## Table of outward shift of the neighbours, maximum shift of a host atom and defect formation energy, point defects in crystals that contain sulfur

Calculated values (r2SCAN, the unnamed code) of the outward shift of the neighbours, maximum shift of a host atom and defect formation energy are tabulated for 18 point defects in crystals that contain sulfur.

| crystal | crystal structure | defect | mean outward shift of neighbours (Å) | max. shift of a host atom (Å) | defect formation energy (eV) |
|---|---|---|---|---|---|
| ZnCd2S3 | Imm2 | Zn vacancy, cell of 29 atoms | 0.0 | 0.097 | 4.74 |
| MgZnSeS | P3m1 | Zn vacancy (next to 3 S and 1 Se), cell of 47 atoms | 0.0 | 0.282 | 4.58 |
| ZnCd5Se2S4 | Cm | Cd vacancy (site 4 of 5), cell of 23 atoms | -0.1 | 0.155 | 4.26 |
| LuHS | P4/nmm | S vacancy, cell of 23 atoms | 0.0 | 0.059 | 4.24 |
| Zn2Cd2HgS5 | R3m | Cd vacancy (site 2 of 2), cell of 29 atoms | -0.1 | 0.204 | 3.98 |
| SrSO3 | P2_1/m | O vacancy (site 1 of 2), cell of 29 atoms | -0.2 | 0.181 | 3.71 |
| Zn2SeS | R3m | Se vacancy, cell of 27 atoms | -0.3 | 0.603 | 3.54 |
| TiSn3SeS7 | – | Sn vacancy (next to 5 S and 1 Se), sheet, cell of 35 atoms | 0.0 | 1.157 | 3.53 |
| Zn3Cd2Se4S | R3m | Cd vacancy (next to 4 Se), cell of 29 atoms | -0.2 | 0.280 | 3.39 |
| Cd4SeS3 | P3m1 | S vacancy (site 1 of 3), cell of 31 atoms | -0.2 | 0.805 | 3.11 |
| Pb7TeSe5S | R3m | Se vacancy (site 2 of 5), cell of 41 atoms | -0.1 | 0.353 | 2.56 |
| Zr5S8 | R-3m | S vacancy (4-fold site), cell of 25 atoms | 0.0 | 0.084 | 1.03 |
| GaInS3 | R3c | Ga-on-In antisite, cell of 40 atoms | -0.1 | 0.135 | 0.36 |
| Zn6SeS5 | Cm | Se-on-S antisite (site 2 of 5), cell of 24 atoms | 0.1 | 0.089 | 0.35 |
| TiS3 | – | S vacancy (3-fold site), sheet, cell of 31 atoms | -1.0 | 0.985 | 0.30 |
| In4SeS5 | C2 | Se-on-S antisite (site 1 of 3), cell of 40 atoms | 0.1 | 0.109 | 0.27 |
| Ga3InS6 | R3 | In-on-Ga antisite (site 3 of 3), cell of 30 atoms | 0.1 | 0.128 | -0.06 |
| Mg2Zn3S5 | R3m | Mg-on-Zn antisite (site 3 of 3), cell of 30 atoms | 0.1 | 0.083 | -1.33 |

Of all entries, the maximum shift of a host atom is largest for the Sn vacancy in TiSn3SeS7, at 1.157 Å, and smallest for the S vacancy in LuHS, at 0.059 Å. As a rule, the maximum shift of a host atom falls as the outward shift of the neighbours rises in this table. Against the tendency, the maximum shift of a host atom of the Sn vacancy in TiSn3SeS7 is larger than that of the O vacancy in SrSO3 (1.157 Å against 0.181 Å), although the Sn vacancy in TiSn3SeS7 has the larger outward shift of the neighbours (0.0 Å against -0.2 Å). A further exception is found for the Zn vacancy in MgZnSeS and the Ga-on-In antisite in GaInS3: the Zn vacancy in MgZnSeS has the larger outward shift of the neighbours (0.0 Å against -0.1 Å), yet its maximum shift of a host atom is larger than that of the Ga-on-In antisite in GaInS3 (0.282 Å against 0.135 Å). Neutral defects are assumed throughout. The energies are referred to exchange of atoms with the pure elements.